**Table of band gap and mean nearest-neighbour distance: crystals of space group P6_3/mmc**

We ran SCAN+rVV10 calculations in VASP for 8 crystals of space group P6_3/mmc, and the table shows the resulting band gap and mean nearest-neighbour distance. The mean atomic mass column needs no calculation of its own, since the formula fixes it.

| crystal | band gap (eV) | mean nearest-neighbour distance (Å) | mean atomic mass (u) |
|---|---|---|---|
| TiAg3 | 0.0 | 2.86 | 93 |
| Ti3Ag | 0.0 | 2.80 | 63 |
| MoC | 0.0 | 2.19 | 54 |
| LaN | 0.6 | 2.47 | 76 |
| CdSe | 0.6 | 2.64 | 96 |
| YN | 1.1 | 2.31 | 51 |
| BaO | 2.4 | 2.61 | 77 |
| BN | 4.7 | 1.44 | 12 |

At the upper end of the mean nearest-neighbour distance range is TiAg3, with 2.86 Å. At the lower end is BN, with 1.44 Å. Crystals with a higher mean atomic mass tend to have a larger mean nearest-neighbour distance as well, though not in every case. An example that goes the other way: the mean atomic mass of BaO (77 u) is higher than that of Ti3Ag (63 u), and still BaO has a smaller mean nearest-neighbour distance, 2.61 Å compared with 2.80 Å.